This table holds calculated substitution energy, distance to the site's neighbours and change in volume per atom for 9 point defects in crystals that contain boron. The method was PBEsol, run in the unnamed plane-wave code.

| crystal | crystal structure | defect | substitution energy (eV) | mean distance to neighbours (Å) | change in volume (%) |
|---|---|---|---|---|---|
| W2B | I4/mcm | V-doped, cell of 24 atoms | -0.711 | 2.7240 | -0.9 |
| InAg2BSe4 | I-4 | Ti-doped, cell of 32 atoms | -0.720 | 2.4535 | -1.4 |
| ThWB4 | Cmmm | Mo-doped, cell of 24 atoms | -0.225 | 2.4302 | -0.1 |
| NbB2 | P6/mmm | Mo-doped, cell of 24 atoms | 1.307 | 2.4171 | -0.7 |
| AlInB2P4 | Amm2 | Si-doped, cell of 32 atoms | 1.101 | 2.2747 | -0.8 |
| SiB3 | Imma | Hg-doped, cell of 64 atoms | 5.614 | 2.2249 | 2.9 |
| CoB | Pnma | Fe-doped, cell of 32 atoms | 0.199 | 2.0799 | 0.1 |
| InB2N3 | P3m1 | Sn-doped, cell of 48 atoms | 0.387 | 2.0577 | 0.1 |
| VB2 | P6/mmm | Al-doped, cell of 24 atoms | 4.582 | 1.9339 | 5.6 |

The largest change in volume per atom belongs to Al-doped VB2, with 5.6 %. The smallest change in volume per atom belongs to Ti-doped InAg2BSe4, with -1.4 %. Compare the distance to the site's neighbours with the change in volume per atom. In most cases the crystal whose distance to the site's neighbours is larger has the smaller change in volume per atom. Mo-doped ThWB4 and Si-doped AlInB2P4 break the pattern. With 2.4302 Å against 2.2747 Å, Mo-doped ThWB4 has the larger distance to the site's neighbours. Its change in volume per atom of -0.1 % is larger than the -0.8 % of Si-doped AlInB2P4. All defects here are neutral. Atoms are exchanged with the pure elements when computing their energies.